## A table of ionisation energy, electron affinity and minimum direct gap for films with (10-10) faces that contain oxygen

What follows is a table of 7 films with (10-10) faces that contain oxygen together with their ionisation energy, electron affinity and minimum direct gap. The values are not measured but calculated, using PBE as implemented in CP2K 2026.2. It should be said that the structures were not relaxed in these calculations but had been relaxed beforehand with PBEsol.

```
crystal           crystal structure   film  ionisation energy (eV)  electron affinity (eV)  minimum direct gap (eV)
BaSr2O3(10-10)                P-3m1  9.6 Å                   2.564                    2.09                     0.92
MgZnO2(10-10)                  R-3m  4.3 Å                   4.034                    3.18                     0.85
CuScO2(10-10)                  R-3m  5.5 Å                   5.177                    4.38                     1.02
MgO(10-10)                 wurtzite  5.7 Å                   5.369                    2.57                     2.94
ZnO(10-10)                 wurtzite  5.6 Å                   5.853                    4.50                     1.36
AlInO3(10-10)              P6_3/mmc  5.6 Å                   6.132                    4.56                     1.57
ScGa2InO6(10-10)              P-3m1  5.7 Å                   6.697                    4.57                     2.17
```

Comparing the electron affinity with the ionisation energy, one finds that the two mostly rise together, a larger electron affinity going with a higher ionisation energy in most of the table. A departure from this tendency is seen for MgZnO2(10-10) and MgO(10-10). Of the two, MgZnO2(10-10) has the larger electron affinity, 3.18 eV compared with 2.57 eV, whereas its ionisation energy, 4.034 eV, is lower than the 5.369 eV of MgO(10-10). Of the crystals listed, ScGa2InO6(10-10) has the largest electron affinity, 4.57 eV, and BaSr2O3(10-10) the smallest, at 2.09 eV.